For 12 crystals of the Cu3Au type we calculated the Debye temperature and volume per atom with r2SCAN+rVV10, using VASP. The results are collected in the table below.

```
crystal  elastic Debye temperature (K)  volume per atom (Å³)
ZrCd3                           245.84                20.844
HfAg3                           198.02                18.290
HfIr3                           388.55                15.234
HfRh3                           419.75                14.890
MnPt3                           322.36                14.852
TaRu3                           433.89                14.486
NbRu3                           477.84                14.446
Al3Ir                           423.97                14.142
Ru3W                            494.98                14.061
Ru3Mo                           529.28                13.983
Ni3Ge                           490.21                10.943
Ni3Si                           584.29                10.342
```

In general, the Debye temperature tends to be lower where the volume per atom is larger. This tendency is not without exceptions. ZrCd3 has a larger volume per atom than HfAg3 (20.844 Å³ against 18.290 Å³), yet its Debye temperature is higher (245.84 K against 198.02 K). Values of the volume per atom range from 10.342 Å³ for Ni3Si to 20.844 Å³ for ZrCd3.